**Crystals of space group P2/m that contain sulfur compared by minimum direct gaps**

For 8 crystals of space group P2/m that contain sulfur, the minimum direct gaps were calculated with HSE06, using the unnamed plane-wave code, and the results are collected in the following table. The geometries were not optimised in this step, having previously been relaxed with PBE+D3(BJ). It should be kept in mind that the mean atomic mass is determined by the formula, not by the calculations.

```
crystal    minimum direct gap (eV)  mean atomic mass (u)
TiPtS4                        1.02                    62
HfPtSe2S2                     1.52                    99
PtSnSe2S2                     1.16                    89
Bi4Te3S3                      0.52                   131
PtSnS4                        1.76                    74
ZrSnS4                        1.29                    56
ZrPtS4                        1.71                    69
ZrPtSe2S2                     1.40                    85
```

PtSnS4 stands at the upper end of the range, with a minimum direct gap of 1.76 eV, and Bi4Te3S3 at the lower end, with 0.52 eV. The minimum direct gap and the mean atomic mass show no discernible correlation here.

Whether all of these crystals can actually be made is not something calculations of this kind reveal, and several exist only on paper.